## Crystals of three elements: computed band gap and volume per atom

Collected here are the band gap and volume per atom of 6 crystals of three elements, as obtained from N12-SX calculations in VASP 6.6.1.

| crystal | structure | band gap (eV) | volume per atom (Å³) |
|---|---|---|---|
| TiSnO4 | I4_1md | 3.5 | 11.228 |
| Al4Ni3Ru | P4/mmm | 0.0 | 12.142 |
| Al4Ni3Rh | P4/mmm | 0.0 | 12.144 |
| BaSnO3 | cubic perovskite | 2.7 | 14.150 |
| CuInS2 | I-42d | 1.4 | 21.316 |
| HgPbSe2 | P-4m2 | 0.8 | 34.649 |

Comparing band gap with volume per atom across the table reveals no clear pattern.